**Density, volume per atom and formation energy in crystals of space group C2/m**

I calculated the density, volume per atom and formation energy of 7 crystals of space group C2/m with PBE+D3(BJ) in VASP, and the table below lists the results. The column with mean atomic mass is taken from the formula, not from any calculation.

```
crystal	density (g/cm³)	volume per atom (Å³)	formation energy (eV/atom)	mean atomic mass (u)
TaWSe4	9.17	20.5	-0.668	113
Hf3TaSe8	8.03	23.2	-1.181	112
ZrTiPTe2	6.32	22.4	-1.032	85
Ga2Te2Se	6.03	26.1	-0.195	95
P2Se3	4.71	21.1	-0.005	60
Zr4HfSn3S16	4.39	22.3	-1.183	59
ZnCu2Cl6	3.63	20.6	-0.723	45
```

I see no clear relation between the volume per atom and the mean atomic mass in this table. Ga2Te2Se has the largest volume per atom in the table, 26.1 Å³, and TaWSe4 the smallest, 20.5 Å³.